Calculated ionisation energy, surface energy, band gap and electron affinity for films with (010) faces

We calculated the ionisation energy, surface energy, band gap and electron affinity of 12 films with (010) faces with PBEsol, using VASP. The results are collected in the table.

| crystal | crystal structure | film | ionisation energy (eV) | surface energy (J/m²) | band gap (eV) | electron affinity (eV) |
|---|---|---|---|---|---|---|
| HfWN2O2(010) | Pc | 5.0 Å | 7.41 | 0.5 | 2.4 | 5.0 |
| CdHg2Te3(010) | Imm2 | 20.7 Å | 5.00 | 0.2 | 0.3 | 4.7 |
| NaNO2(010) | Imm2 | 8.1 Å | 6.20 | 0.4 | 1.8 | 4.4 |
| MgZnCdO3(010) | Cm | 8.3 Å | 5.66 | 1.1 | 1.3 | 4.4 |
| GaIn3As2P2(010) | Cm | 10.4 Å | 5.05 | 0.6 | 0.9 | 4.2 |
| Al2Ga2SbAsP2(010) | Cm | 4.0 Å | 5.48 | 0.6 | 1.7 | 3.8 |
| Li2TiO3(010) | Immm | 5.9 Å | 4.93 | 1.0 | 1.2 | 3.8 |
| YTaO4(010) | P2/c | 10.8 Å | 7.63 | 0.7 | 4.1 | 3.5 |
| Pb3TeSe2(010) | P2_1/m | 4.4 Å | 4.79 | 0.3 | 1.3 | 3.4 |
| Sc4InN5(010) | Immm | 4.5 Å | 3.90 | 1.2 | 1.0 | 2.9 |
| BaPCl(010) | Cc | 4.7 Å | 3.74 | 0.2 | 1.2 | 2.6 |
| ScAlCu2O4(010) | C2/m | 6.1 Å | 4.56 | 1.0 | 2.0 | 2.6 |

Of the crystals in the table, YTaO4(010) had the highest ionisation energy (7.63 eV) and BaPCl(010) the lowest ionisation energy (3.74 eV). On the whole, the ionisation energy tended to be higher where the electron affinity was larger. CdHg2Te3(010) and YTaO4(010) went against the tendency. The electron affinity was larger for CdHg2Te3(010) (4.7 eV) than for YTaO4(010) (3.5 eV), while the ionisation energy of CdHg2Te3(010) (5.00 eV) was lower than that of YTaO4(010) (7.63 eV). For the 6 crystals that contain oxygen, the mean ionisation energy came to 6.06 eV, compared with 4.66 eV for the others.